**Table of density, mean nearest-neighbour distance and minimum direct gap for crystals of space group Pmm2**

Calculated values of the density, mean nearest-neighbour distance and minimum direct gap follow for 16 crystals of space group Pmm2. The method is PBEsol, and the program is GPAW 26.7.0.

| crystal | density (g/cm³) | mean nearest-neighbour distance (Å) | minimum direct gap (eV) |
|---|---|---|---|
| Cd4TeSe3 | 5.8 | 2.65 | 0.343 |
| ZnHgPI | 6.3 | 2.46 | 1.168 |
| Ba2ScTaO6 | 7.1 | 2.16 | 1.256 |
| ScAlAsP | 3.1 | 2.45 | 1.251 |
| Cd8Te7Se | 5.9 | 2.76 | 0.546 |
| Zr3TiSe8 | 5.2 | 2.55 | 0.503 |
| ZnPbSeS | 5.8 | 2.50 | 1.328 |
| Nb2AgBiO6 | 8.0 | 2.04 | 0.367 |
| YAgSO | 5.7 | 2.29 | 1.053 |
| Al8SbAs6P | 3.6 | 2.45 | 0.898 |
| Ba3SrSn4O12 | 7.0 | 2.19 | 1.287 |
| CaTi2PbO6 | 5.8 | 1.96 | 2.585 |
| ZnCdSnO3 | 5.6 | 2.02 | 0.742 |
| Al3GaAs2P2 | 3.5 | 2.40 | 1.353 |
| Mg8Te7Se | 3.7 | 2.73 | 2.147 |
| HfTi2GeO8 | 5.5 | 1.94 | 2.208 |

In the table, Nb2AgBiO6 has the highest density, at 8.0 g/cm³, and ScAlAsP has the lowest density, at 3.1 g/cm³. No clear connection between the density and the minimum direct gap can be seen here. For the 3 crystals that contain arsenic, the density averages 3.4 g/cm³, compared with 6.0 g/cm³ for all others. The calculations leave open whether each of these crystals can be made. Some have so far only been described on paper.